## Maximum zone-centre phonon frequency without LO shift, formation energy, minimum optical phonon frequency and density of crystals that contain lead

The table below lists the maximum zone-centre phonon frequency without LO shift, formation energy, minimum optical phonon frequency and density of 12 crystals that contain lead, all calculated with optB88-vdW in CP2K.

| crystal | structure | max. phonon at Γ, no LO shift (cm⁻¹) | formation energy (eV/atom) | min. optical phonon at Γ (cm⁻¹) | density (g/cm³) |
|---|---|---|---|---|---|
| CdPbS2 | P4/mmm | 168.97 | -0.66 | 16.33 | 6.50 |
| Pb4TeSeS2 | Pm | 207.90 | -0.63 | 22.22 | 7.14 |
| Ba3PbS4 | Pm-3m | 192.79 | -1.98 | -93.93 | 4.80 |
| HgPbTe2 | R-3m | 99.60 | -0.27 | 36.32 | 8.32 |
| CdPbAs2 | I-42d | 188.71 | 0.00 | 30.84 | 6.20 |
| Ge3PbSe2S2 | Imm2 | 243.07 | -0.42 | -130.09 | 5.43 |
| InPbAsI2 | P-6m2 | 237.94 | -0.45 | -107.47 | 4.99 |
| ScPbAsI2 | P-6m2 | 289.25 | -0.71 | -93.36 | 4.62 |
| ZnPbTe2 | P3m1 | 188.81 | -0.39 | 40.90 | 5.74 |
| SnPbTeS | P4/mmm | 91.70 | -0.42 | -123.97 | 6.39 |
| PbBiAsI2 | P-6m2 | 170.16 | -0.31 | -49.87 | 5.32 |
| Sn4PbS5 | I4/mmm | 212.77 | -0.61 | -75.40 | 5.32 |

The density ranges from 4.62 g/cm³ for ScPbAsI2 to 8.32 g/cm³ for HgPbTe2. There is a general tendency in the table for the density to be lower when the maximum zone-centre phonon frequency without LO shift is higher. The trend does not hold for Pb4TeSeS2 and PbBiAsI2. With 207.90 cm⁻¹, Pb4TeSeS2 has the higher maximum zone-centre phonon frequency without LO shift (against 170.16 cm⁻¹ for PbBiAsI2), but its density is higher: 7.14 g/cm³ against 5.32 g/cm³. The mean density is 6.90 g/cm³ for the 4 crystals that contain tellurium and 5.40 g/cm³ for all other crystals in the table. The phonon frequencies are collected in the table. Following common practice, an imaginary frequency is written with a negative sign, and its presence means that this form of the structure is not stable. Whether each of these crystals can be made is a question these calculations do not answer, and some of them exist only on paper.